## Crystals that contain tungsten: shear modulus and longitudinal speed of sound

The data set covers 8 crystals that contain tungsten. Their shear modulus and longitudinal speed of sound are computed values, from PET-OMat-S calculations run in UPET. Mean atomic masses are included for reference and are derived from the formulae, not from the calculations.

```
crystal            shear modulus (GPa)  longitudinal speed of sound (km/s)  mean atomic mass (u)
TiW4 (C2/m)                      89.94                                4.79                 156.6
Ni3PtW (Cm)                      92.41                                4.97                 111.0
HfTa2WSi4 (Pm)                   96.64                                5.38                 104.6
NbWSi (P-62m)                   110.18                                5.85                 101.6
WN2 (P-6m2)                     214.75                                7.24                  70.6
NbCr2WN2 (P4mm)                 136.15                                6.87                  68.1
Al5RhWMo (P4/mmm)                65.78                                5.85                  64.7
WMoO6 (P2_1)                     51.75                                4.91                  47.0
```

As a rule, though not without exception, a higher longitudinal speed of sound is accompanied by a higher shear modulus in this set. One counter-example is Al5RhWMo, whose longitudinal speed of sound of 5.85 km/s is higher than the 4.97 km/s of Ni3PtW. Even so, its shear modulus is lower, at 65.78 GPa compared with 92.41 GPa. The highest longitudinal speed of sound in the table belongs to WN2 (7.24 km/s), and the lowest to TiW4 (4.79 km/s).